Listed below are 7 crystals that contain silver, each with its mean nearest-neighbour distance and Young's modulus, all calculated with EAM as implemented in LAMMPS 22 Jul 2025.

| crystal | mean nearest-neighbour distance (Å) | Young's modulus (GPa) |
|---|---|---|
| Cu2AgPt (I4/mmm) | 2.637 | 122 |
| Ti2Co3Ag (R-3m) | 2.600 | 137 |
| MgAg2 (cubic Laves) | 2.905 | 74 |
| AgAu4 (C2/m) | 2.850 | 85 |
| Cu2AgPt (P2) | 2.642 | 121 |
| TiAg3 (P6_3/mmc) | 2.894 | 88 |
| Ag2Au7 (P-31m) | 2.859 | 86 |

Of the crystals listed, MgAg2 has the largest mean nearest-neighbour distance, at 2.905 Å, and Ti2Co3Ag the smallest mean nearest-neighbour distance, at 2.600 Å. The table shows a broad inverse tendency: where the Young's modulus is higher, the mean nearest-neighbour distance is usually smaller. TiAg3 departs from this tendency. Its Young's modulus is higher than that of AgAu4 (88 GPa against 85 GPa), yet its mean nearest-neighbour distance is larger (2.894 Å against 2.850 Å).